## Indium vacancies, outward shift of the neighbours, maximum atomic spin moment and maximum shift of a host atom

This entry lists 9 indium vacancies together with their outward shift of the neighbours, maximum atomic spin moment and maximum shift of a host atom, which I obtained from PBEsol calculations in the unnamed plane-wave code.

| crystal | crystal structure | defect | mean outward shift of neighbours (Å) | max. spin moment of an atom (μB) | max. shift of a host atom (Å) |
|---|---|---|---|---|---|
| GaInS2 | – | In vacancy, sheet, cell of 35 atoms | −0.455 | 0.20 | 1.75 |
| ZnIn2Te4 | I-4 | In vacancy (site 2 of 2), cell of 34 atoms | −0.659 | 0.18 | 1.02 |
| Al5In2As4P3 | R3m | In vacancy (next to 1 As and 3 P), cell of 41 atoms | −0.306 | 0.28 | 0.40 |
| Al3In5P8 | R3m | In vacancy (site 5 of 5), cell of 47 atoms | −0.268 | 0.30 | 0.36 |
| GaIn5N6 | P3m1 | In vacancy (site 2 of 5), cell of 35 atoms | 0.195 | 0.57 | 0.26 |
| AlIn2Cu3O6 | C2/m | In vacancy, cell of 35 atoms | 0.162 | 0.22 | 0.26 |
| InAlN2 | R3m | In vacancy, cell of 27 atoms | 0.032 | 0.49 | 0.20 |
| GaInN2 | P-4m2 | In vacancy, −0.5% biaxial strain in the (001) plane, cell of 31 atoms | 0.115 | 0.46 | 0.14 |
| Al2GaInN4 | P-42m | In vacancy, cell of 31 atoms | 0.041 | 0.46 | 0.05 |

Crystals with a larger outward shift of the neighbours mostly have a smaller maximum shift of a host atom, though not without exceptions. An exception I find is the In vacancy in GaIn5N6, whose outward shift of the neighbours (0.195 Å) is larger than that of the In vacancy in Al2GaInN4 (0.041 Å) while its maximum shift of a host atom (0.26 Å) is larger than that of the In vacancy in Al2GaInN4 (0.05 Å).